Table of elastic constant C12 and formation energy for crystals that contain mercury

This entry covers 10 crystals that contain mercury. Their elastic constant C12 and formation energy were calculated with PBEsol, using GPAW 26.7.0. Mean atomic masses are taken from the formulas.

```json
[
  {"crystal": "GaAuHg2Te4 (I-4)", "C12 (GPa)": 41, "mean atomic mass (u)": 147, "formation energy (eV/atom)": -0.182},
  {"crystal": "CdHgS2 (P-4m2)", "C12 (GPa)": 39, "mean atomic mass (u)": 94, "formation energy (eV/atom)": -0.430},
  {"crystal": "NaHgP (P6_3mc)", "C12 (GPa)": 50, "mean atomic mass (u)": 85, "formation energy (eV/atom)": -0.204},
  {"crystal": "Li2HgI4 (P-42m)", "C12 (GPa)": 9, "mean atomic mass (u)": 103, "formation energy (eV/atom)": -1.009},
  {"crystal": "Hg4TeSe2S (P-42m)", "C12 (GPa)": 45, "mean atomic mass (u)": 140, "formation energy (eV/atom)": -0.200},
  {"crystal": "MgHgS2 (P6_3mc)", "C12 (GPa)": 52, "mean atomic mass (u)": 72, "formation energy (eV/atom)": -0.814},
  {"crystal": "Zn2CdHgS4 (P3m1)", "C12 (GPa)": 52, "mean atomic mass (u)": 72, "formation energy (eV/atom)": -0.595},
  {"crystal": "NaHg (CsCl type)", "C12 (GPa)": 23, "mean atomic mass (u)": 112, "formation energy (eV/atom)": -0.232},
  {"crystal": "ZnHgS2 (P6_3mc)", "C12 (GPa)": 51, "mean atomic mass (u)": 83, "formation energy (eV/atom)": -0.486},
  {"crystal": "HgTe (P3_121)", "C12 (GPa)": 17, "mean atomic mass (u)": 164, "formation energy (eV/atom)": -0.084}
]
```

- Averaged over the 5 crystals that contain sulfur, the elastic constant C12 is 48 GPa. Averaged over all others, it is 28 GPa.
- Crystals with a higher elastic constant C12 mostly have a lower mean atomic mass. The tendency has exceptions.
- Compare GaAuHg2Te4 with Li2HgI4. The elastic constant C12 of GaAuHg2Te4 is higher, at 41 GPa versus 9 GPa. Its mean atomic mass, at 147 u versus 103 u, is higher all the same.